### Volume per atom and density of crystals of four elements

The table lists the volume per atom and density of 14 crystals of four elements, as calculated with PBE in CP2K. Mean atomic masses are obtained from the formulas alone and were not calculated.

| crystal | structure | volume per atom (Å³) | mean atomic mass (u) | density (g/cm³) |
|---|---|---|---|---|
| Al2Ga3Sb4N | Imm2 | 25.343 | 76 | 5.01 |
| W2MoS8O | Cmmm | 26.814 | 61 | 3.80 |
| CdSi2SnO7 | C2 | 12.436 | 36 | 4.85 |
| In2B2SbN3 | Amm2 | 21.719 | 52 | 3.97 |
| HfSiGe2O8 | C2 | 17.641 | 40 | 3.76 |
| GaPb3PO7 | P6_3mc | 17.105 | 70 | 6.75 |
| Ge2SnS5O | P1 | 24.361 | 49 | 3.33 |
| Ga2InSbN2 | Imm2 | 17.834 | 67 | 6.27 |
| MgZnCd2Se4 | I-4 | 27.699 | 79 | 4.72 |
| SiGeSnO6 | P2 | 17.652 | 35 | 3.30 |
| CoNiRu2Si8 | C2/m | 14.051 | 45 | 5.36 |
| Sn2Pb2Te3Se | Pmmm | 33.092 | 139 | 6.98 |
| TiAl2PbO6 | Imm2 | 10.706 | 41 | 6.28 |
| RbKCd2O3 | R-3m | 30.105 | 57 | 3.13 |

Of all entries, the volume per atom is largest for Sn2Pb2Te3Se (33.092 Å³) and smallest for TiAl2PbO6 (10.706 Å³). Where the volume per atom is larger, the mean atomic mass is, as a rule, higher too.

This tendency is not followed by Ge2SnS5O and GaPb3PO7. Although Ge2SnS5O has the larger volume per atom (24.361 Å³ against 17.105 Å³), its mean atomic mass is lower (49 u against 70 u). The tendency is likewise not followed by SiGeSnO6 and CoNiRu2Si8. The larger volume per atom is found for SiGeSnO6 (17.652 Å³, compared with 14.051 Å³ for CoNiRu2Si8), while the mean atomic mass of SiGeSnO6, 35 u, is lower than that of CoNiRu2Si8, 45 u. A mean volume per atom of 15.445 Å³ is found for the 4 crystals that contain silicon, compared with 23.478 Å³ for the remainder. Some of these crystals exist only on paper, and calculations of this kind do not show whether all of them can be made.